**Results for crystals of space group I4mm that contain ruthenium: volume per atom, density of states near the Fermi level, formation energy and density**

The table covers 8 crystals of space group I4mm that contain ruthenium. Its columns give the volume per atom, density of states near the Fermi level, formation energy and density. Every value comes from a calculation with PBE in VASP 6.6.1.

```
crystal    volume per atom (Å³)  DOS within 0.2 eV of the Fermi level (states/eV per atom)  formation energy (eV/atom)  density (g/cm³)
AlAgPtRu2                14.904                                                        1.2                      -0.034           11.856
TiAlRu                   14.883                                                        0.9                      -0.587            6.543
TiCoRuSi6                14.710                                                        0.4                      -0.349            4.721
CoPdRuSi6                14.695                                                        0.4                      -0.327            5.461
CoIrRuSi6                14.518                                                        0.4                      -0.398            6.618
Al2NiAgRu                14.303                                                        0.5                      -0.232            7.467
AlRhRu                   13.796                                                        1.4                      -0.405            9.266
SrCaRuO4                 13.333                                                        0.5                      -2.102            5.209
```

The mean density of states near the Fermi level is 1.0 states/eV per atom for the 4 crystals that contain aluminium. It is 0.4 states/eV per atom for the remaining ones. Crystals with a higher density of states near the Fermi level mostly have a higher density as well. SrCaRuO4 and CoIrRuSi6 break the tendency. With 0.5 states/eV per atom, the density of states near the Fermi level of SrCaRuO4 is higher than the 0.4 states/eV per atom of CoIrRuSi6. Its density, 5.209 g/cm³, is lower than the 6.618 g/cm³ of CoIrRuSi6.